**Calculated volume per atom and density of crystals of space group Amm2**

Calculations with PET-MAD-S 1.6 in UPET 0.3.1 were carried out for 10 crystals of space group Amm2, and the resulting volume per atom and density are tabulated below. Unlike the other columns, the mean atomic mass is obtained from the formula alone and was not calculated.

| crystal | volume per atom (Å³) | mean atomic mass (u) | density (g/cm³) |
|---|---|---|---|
| MgZnH3F | 9.89 | 18.62 | 3.1 |
| MgCdH3F | 11.50 | 26.46 | 3.8 |
| HfTi3O8 | 11.00 | 37.51 | 5.7 |
| RbK5S6 | 31.13 | 39.44 | 2.1 |
| MgHgH3F | 11.98 | 41.15 | 5.7 |
| Ba2HfTiO6 | 13.90 | 59.70 | 7.1 |
| GaIn3P4 | 24.31 | 67.26 | 4.6 |
| Ga3InBiAs3 | 26.37 | 94.72 | 6.0 |
| Ga3InSb3As | 28.93 | 95.52 | 5.5 |
| In2Cu3Bi | 19.46 | 104.88 | 8.9 |

At one end of the range lies RbK5S6, whose volume per atom of 31.13 Å³ is the largest in the table. At the other end lies MgZnH3F, with 9.89 Å³. If the crystals are compared pairwise, the one with the higher mean atomic mass mostly also has the larger volume per atom. If In2Cu3Bi is compared with RbK5S6, the tendency is seen to be reversed. The mean atomic mass of In2Cu3Bi (104.88 u) is higher than that of RbK5S6 (39.44 u), whereas its volume per atom (19.46 Å³) is smaller than that of RbK5S6 (31.13 Å³). Averaged over the 3 crystals that contain magnesium, the volume per atom comes to 11.12 Å³, against 22.16 Å³ for the crystals that do not.